I calculated the defect formation energy, maximum shift of a host atom and outward shift of the neighbours of 9 aluminium vacancies with MACE-MPA-0, using MACE, and the values are collected in the table below.

| crystal | crystal structure | defect | defect formation energy (eV) | max. shift of a host atom (Å) | mean outward shift of neighbours (Å) |
|---|---|---|---|---|---|
| AlGa3AsP3 | P3m1 | Al vacancy, cell of 31 atoms | 3.78 | 0.13 | -0.09 |
| Al2CoRh | P4/mmm | Al vacancy, cell of 31 atoms | 3.02 | 0.07 | -0.02 |
| Al8Mo3 | C2/m | Al vacancy (site 1 of 4), cell of 32 atoms | 1.88 | 0.20 | -0.05 |
| Al2AsP | R3m | Al vacancy (next to 1 As and 3 P), −1% biaxial strain in the (0001) plane, cell of 27 atoms | 3.69 | 0.37 | -0.18 |
| Ti3Al5 | Pmmm | Al vacancy (site 3 of 4), cell of 31 atoms | 1.64 | 0.07 | -0.03 |
| GaAlAs2 | P3m1 | Al vacancy (site 1 of 4), cell of 47 atoms | 3.52 | 0.22 | -0.20 |
| Al3GaO6 | Cm | Al vacancy (site 3 of 3), cell of 29 atoms | 12.71 | 0.40 | 0.24 |
| AlInO3 | P6_3/mmc | Al vacancy, cell of 29 atoms | 11.17 | 0.32 | 0.25 |
| TaAlCu | Amm2 | Al vacancy (next to 2 Al, 4 Cu and 6 Ta), cell of 35 atoms | 2.62 | 0.17 | -0.05 |

I looked for a trend between outward shift of the neighbours and defect formation energy, but the values look scattered. All defects here are neutral. I computed their energies with atoms exchanged with the pure elements.